# Mean nearest-neighbour distance and density of states near the Fermi level for a set of crystals that contain tin

For 13 crystals that contain tin, mean nearest-neighbour distance and density of states near the Fermi level were computed at the PBE level using VASP and are summarized in the table.

```
crystal             mean nearest-neighbour distance (Å)  DOS within 0.2 eV of the Fermi level (states/eV per atom)
VSi4SnC4 (P3m1)                                   1.966                                                        0.3
Si3SnC2 (I-4m2)                                   2.083                                                        0.3
LaTiRuSnO6 (F-43m)                                2.126                                                        0.3
TaSnPb2O6 (P4/mmm)                                2.203                                                        0.3
Ge7Sn3 (R3m)                                      2.573                                                        0.1
InCu6Sn (Pmm2)                                    2.588                                                        0.4
CoNiSn2 (Pnnm)                                    2.594                                                        0.6
Mn2CdFe4Sn (R-3m)                                 2.610                                                        1.3
Zn2AuSn2 (Ccc2)                                   2.742                                                        0.4
LaFe3Sn2 (P6/mmm)                                 2.771                                                        1.0
Si3Sn (Fm-3m)                                     2.876                                                        0.6
InAu2SnSb2 (R3m)                                  2.887                                                        0.4
CdAuSn2 (P-6m2)                                   2.895                                                        0.5
```

A higher density of states near the Fermi level is mostly accompanied by a larger mean nearest-neighbour distance. Mn2CdFe4Sn deviates from this trend: its density of states near the Fermi level (1.3 states/eV per atom) exceeds that of InAu2SnSb2 (0.4 states/eV per atom), yet its mean nearest-neighbour distance (2.610 Å) is smaller than that of InAu2SnSb2 (2.887 Å).